For 15 crystals that contain strontium, effective electron mass and maximum zone-centre phonon frequency without LO shift were calculated with PBEsol in the unnamed code. The table sums up what came out.

| crystal | structure | electron mass (mₑ) | max. phonon at Γ, no LO shift (cm⁻¹) |
|---|---|---|---|
| BaSrHf2O6 | Fm-3m | 0.5 | 838 |
| BaSr2Ti3O9 | P-3m1 | 0.6 | 796 |
| Sr2MnSiO6 | P-3m1 | 1.4 | 772 |
| SrSc2ZrO6 | R32 | 0.7 | 725 |
| Sr3TaIn3Si2O14 | P321 | 0.5 | 945 |
| Sr2Ca2Sb2O | Imm2 | 0.2 | 348 |
| Sr3V2O8 | R-3m | 2.0 | 889 |
| SrCaSn2O6 | P4/mmm | 0.2 | 788 |
| SrNiO3 | P6_3mc | 1.5 | 668 |
| Sr3TeO6 | R-3 | 0.5 | 697 |
| SrCaMg4Sb4 | P2/m | 0.3 | 264 |
| SrAg2O2 | I4_1/amd | 1.0 | 544 |
| Sr2Li2SeSF2 | P4mm | 0.5 | 445 |
| SrHf2PbO6 | P4mm | 0.5 | 758 |
| SrCaHf2O6 | P4/mmm | 0.5 | 821 |

The maximum zone-centre phonon frequency without LO shift is highest for Sr3TaIn3Si2O14, at 945 cm⁻¹, and lowest for SrCaMg4Sb4, at 264 cm⁻¹. There is no obvious pattern connecting effective electron mass with maximum zone-centre phonon frequency without LO shift in the table. Crystals that contain calcium (4 of them) average 555 cm⁻¹ in maximum zone-centre phonon frequency without LO shift, compared with 734 cm⁻¹ for the remainder.